### Comparing maximum gap near the Fermi level and maximum atomic spin moment among point defects in crystals that contain titanium

For 7 point defects in crystals that contain titanium, we collect here the maximum gap near the Fermi level and maximum atomic spin moment as calculated with revPBE using SIESTA. All calculations start from structures that had already been relaxed with PBEsol.

```
crystal,crystal structure,defect,max. gap near the Fermi level (eV),max. spin moment of an atom (μB)
Sr2HfTiO6,I4/m,8.33% N,1.945,0.60
BaSrTi2O6,Pm,12.5% V,1.231,0.73
ZrHf2TiO8,Pm,"In-doped, cell of 24 atoms",2.911,0.35
SrTiGeO5,P2_1/c,"Ga-doped, cell of 32 atoms",2.797,0.24
SrTiO3,cubic perovskite,4.17% N,1.243,0.62
TiO2,P4_2/mnm,"Ti vacancy, cell of 23 atoms",1.720,0.75
ZrTiO4,I-4m2,"In-doped, cell of 30 atoms",2.734,0.19
```

Looking down the table, the crystals with a larger maximum gap near the Fermi level mostly show a smaller maximum atomic spin moment. Not every crystal follows this pattern. Compare In-doped ZrHf2TiO8 and In-doped ZrTiO4, whose maximum gap near the Fermi level values are 2.911 eV and 2.734 eV, respectively. Although the maximum gap near the Fermi level of In-doped ZrHf2TiO8 is larger, its maximum atomic spin moment (0.35 μB) is larger than that of In-doped ZrTiO4 (0.19 μB). Of all entries, In-doped ZrHf2TiO8 shows the largest maximum gap near the Fermi level, 2.911 eV, and BaSrTi2O6 with 12.5% V the smallest, 1.231 eV.